Computed density of states near the Fermi level and defect formation energy of selected carbon vacancies

The table below lists the density of states near the Fermi level and defect formation energy of 10 carbon vacancies, as calculated with PBE in VASP.

| crystal | crystal structure | defect | DOS within 0.4 eV of the Fermi level (states/eV per atom) | defect formation energy (eV) |
|---|---|---|---|---|
| TaC | P6_3mc | C vacancy (site 3 of 3), cell of 35 atoms | 0.429 | 1.3 |
| Si4Ge3C | P-43m | C vacancy, cell of 31 atoms | 0.223 | 0.0 |
| ZrHfAl4C5 | R3m | C vacancy (site 1 of 5), cell of 32 atoms | 0.152 | 0.8 |
| Ti4CN3 | P4/mmm | C vacancy, cell of 31 atoms | 0.392 | 0.9 |
| Ca2Si3C | R32 | C vacancy, cell of 23 atoms | 0.293 | −0.9 |
| Ta8C5 | R-3m | C vacancy (site 3 of 3), cell of 25 atoms | 0.519 | 0.1 |
| TiTa2Nb2C5 | Cm | C vacancy (site 1 of 5), cell of 29 atoms | 0.336 | 0.4 |
| Ta2NbCN2 | Pm | C vacancy, cell of 35 atoms | 0.204 | 1.0 |
| Zr2Hf3C2N3 | Cm | C vacancy (next to 5 Hf and 1 Zr), cell of 29 atoms | 0.258 | 2.0 |
| Ge5C | P-62m | C vacancy, cell of 35 atoms | 0.178 | 0.3 |

The values of the density of states near the Fermi level and of the defect formation energy appear largely unrelated in the present selection. Of the crystals listed, 4 contain tantalum. Their density of states near the Fermi level averages 0.372 states/eV per atom, while the remaining crystals average 0.249 states/eV per atom. The highest density of states near the Fermi level in the table belongs to the C vacancy in Ta8C5 (0.519 states/eV per atom), the lowest to the C vacancy in ZrHfAl4C5 (0.152 states/eV per atom). The energies listed apply to neutral defects, where atoms are exchanged with the pure elements.